# Table of minimum direct gaps: crystals that contain potassium

The table below lists the minimum direct gaps of 10 crystals that contain potassium, as calculated with PBEsol in SIESTA. Before these calculations, the structures were relaxed with r2SCAN. Note the difference in kind: the mean atomic mass comes from the formula, not from the calculations.

| crystal | structure | minimum direct gap (eV) | mean atomic mass (u) |
|---|---|---|---|
| KAlGeO4 | P31c | 3.831 | 29.0 |
| K2SnBr6 | Fm-3m | 1.076 | 75.1 |
| KAuC2N2 | R-3 | 2.560 | 48.0 |
| K3NaCr2O8 | P-3m1 | 2.945 | 26.6 |
| K2ScBO4 | F-43m | 2.895 | 24.7 |
| K3TaO8 | I-42m | 3.152 | 35.5 |
| KHf2BiO6 | P4/mmm | 2.726 | 70.1 |
| K3SbSe4 | R3c | 1.440 | 69.4 |
| KLaTi2O6 | P4/mmm | 2.043 | 37.0 |
| KLiNb2O6 | C2 | 3.574 | 32.8 |

As a rule, though not always, the crystals whose minimum direct gap is larger are those whose mean atomic mass is lower. Not every pair fits, however. For KLiNb2O6 and K2ScBO4 the minimum direct gap is 3.574 eV and 2.895 eV, and the mean atomic mass is 32.8 u and 24.7 u, so the larger minimum direct gap here goes with the higher mean atomic mass. Another counter-example is provided by KHf2BiO6 and KLaTi2O6. Of the two, KHf2BiO6 has the larger minimum direct gap (2.726 eV against 2.043 eV), but its mean atomic mass (70.1 u) is higher than that of KLaTi2O6 (37.0 u). If we separate the 7 crystals that contain oxygen from the rest, we find a mean minimum direct gap of 3.024 eV for them and of 1.692 eV for the others. Looking down the column for minimum direct gap, we find the largest value for KAlGeO4 (3.831 eV) and the smallest for K2SnBr6 (1.076 eV).